Calculated values of the maximum shift of a host atom and defect formation energy are reported here for 10 point defects in crystals that contain tellurium. All calculations were carried out in GPAW at the PBE+D3(BJ) level.

```json
[
  {"crystal": "Mo2TeSe2S", "crystal structure": "P3m1", "defect": "Se vacancy (site 2 of 2), cell of 23 atoms", "max. shift of a host atom (Å)": 0.0, "defect formation energy (eV)": 3.26},
  {"crystal": "HfTeS", "crystal structure": "P3m1", "defect": "S vacancy, cell of 26 atoms", "max. shift of a host atom (Å)": 0.3, "defect formation energy (eV)": 4.51},
  {"crystal": "Sb2Te3", "crystal structure": "R-3m", "defect": "Sb vacancy, cell of 34 atoms", "max. shift of a host atom (Å)": 0.1, "defect formation energy (eV)": 1.61},
  {"crystal": "Mo4TeSe7", "crystal structure": "Pm", "defect": "Se vacancy (site 5 of 7), cell of 23 atoms", "max. shift of a host atom (Å)": 0.0, "defect formation energy (eV)": 3.27},
  {"crystal": "Mo2TeSe3", "crystal structure": "Pmn2_1", "defect": "Te-on-Se antisite (site 2 of 3), cell of 24 atoms", "max. shift of a host atom (Å)": 0.1, "defect formation energy (eV)": 0.66},
  {"crystal": "Mo4Te2Se3S3", "crystal structure": "Pm", "defect": "Te vacancy (site 1 of 2), cell of 23 atoms", "max. shift of a host atom (Å)": 0.1, "defect formation energy (eV)": 2.14},
  {"crystal": "W4Te3S5", "crystal structure": "Pm", "defect": "S vacancy (site 1 of 5), cell of 23 atoms", "max. shift of a host atom (Å)": 0.0, "defect formation energy (eV)": 3.96},
  {"crystal": "Ga8Te3Se3S2", "crystal structure": "P3m1", "defect": "Se vacancy (site 2 of 3), cell of 47 atoms", "max. shift of a host atom (Å)": 0.3, "defect formation energy (eV)": 3.06},
  {"crystal": "Bi4Te3S3", "crystal structure": "Cm", "defect": "S vacancy (site 2 of 3), cell of 29 atoms", "max. shift of a host atom (Å)": 0.4, "defect formation energy (eV)": 2.21},
  {"crystal": "Hf2TeSe2S", "crystal structure": "P3m1", "defect": "Te interstitial, cell of 25 atoms", "max. shift of a host atom (Å)": 1.5, "defect formation energy (eV)": 2.84}
]
```

Of all entries, the S vacancy in HfTeS has the highest defect formation energy, at 4.51 eV, while the Te-on-Se antisite in Mo2TeSe3 has the lowest, at 0.66 eV. The defect formation energy does not follow the maximum shift of a host atom in any clear way here. The 7 crystals that contain sulfur have a mean defect formation energy of 3.14 eV. For the others, the mean is 1.85 eV. The defect energies are calculated for neutral defects, with atoms exchanged with the pure elements.